**Calculated work function and surface energy of films that contain nickel**

The table below lists the work function and surface energy of 14 films that contain nickel, which we calculate with PBE in Quantum ESPRESSO.

```
crystal         crystal structure    film  work function (eV)  surface energy (J/m²)
NaLaNi2O4(010)               Amm2   7.3 Å               2.926                    0.7
BaNiCuAs2(100)              I-4m2   6.3 Å               3.577                    0.7
Ni2Au(100)                   C2/m  13.1 Å               5.117                    0.9
NiH(001)                rock salt   7.4 Å               4.839                    1.2
MnNiAs(110)          half-Heusler  10.0 Å               4.447                    1.3
Ni3Sn(0001)              P6_3/mmc  10.6 Å               4.697                    1.4
NiPd(10-10)                 P-3m1   7.0 Å               5.052                    1.4
AlNi(110)               CsCl type   4.1 Å               4.761                    1.6
Ni3PdSiGe(010)             P2_1/m   5.6 Å               4.725                    1.7
MgNiO2(11-20)                R-3m   6.0 Å               4.147                    1.8
NiPt(10-10)                  R-3m   5.5 Å               5.114                    1.9
Ni2Pt(010)                 P2_1/m   6.7 Å               4.743                    2.0
FeNi2(110)                 I4/mmm   8.9 Å               4.644                    2.3
FeNi(110)                  P4/mmm   8.9 Å               4.560                    2.4
```

In this table, surface energy and work function show no clear relation.